**Results for crystals that contain lithium: band gap and elastic constant C44**

This table holds calculated values of the band gap and elastic constant C44 for 8 crystals that contain lithium, obtained with PBE in VASP.

| crystal | band gap (eV) | C44 (GPa) |
|---|---|---|
| LiInAg6O4 (R-3m) | 0.681 | 4.4 |
| NaLiS (half-Heusler) | 3.092 | 7.3 |
| Li2PtC2 (P-3m1) | 0.000 | 11.4 |
| LiTlF4 (R-3m) | 2.460 | 32.4 |
| Li3Bi (Fm-3m) | 0.378 | 40.9 |
| Li2ZnAl (Heusler) | 0.000 | 57.4 |
| LiZn2Au (Heusler) | 0.000 | 61.0 |
| LiZn2Ru (Heusler) | 0.000 | 75.0 |

Crystals with a higher elastic constant C44 tend to have a smaller band gap, though the relation is not strict. An exception is Li3Bi: its elastic constant C44 of 40.9 GPa is higher than that of Li2PtC2 (11.4 GPa), while its band gap of 0.378 eV is larger than that of Li2PtC2 (0.000 eV). The mean band gap is 0.000 eV among the 3 crystals that contain zinc and 1.322 eV among the others.

PBE tends to give band gaps below the measured values.